The table lists band gaps for 8 crystals of space group I-42m, calculated with PBEsol in GPAW. Structure relaxation precedes these calculations and uses r2SCAN. The atomic mass column needs no calculation. Each value derives from the formula.

```
crystal     band gap (eV)  mean atomic mass (u)
ZrCdCu2Se4           0.73                    81
GaCu2AgSe4           0.00                    78
Cu2HgSbS4            0.00                    72
Zn2InCuS4            0.73                    55
NaCu2SbS4            0.26                    50
Zn2GaCuS4            1.20                    49
Zn2AlCuS4            1.58                    44
ZrTi2GeO8            2.61                    32
```

Sorting by mean atomic mass roughly reverses the order by band gap: the higher the mean atomic mass, the smaller the band gap, on the whole. Not every pair follows the rule. The mean atomic mass of ZrCdCu2Se4 is higher than that of Cu2HgSbS4, 81 u against 72 u, yet its band gap, 0.73 eV, is larger than that of Cu2HgSbS4, 0.00 eV.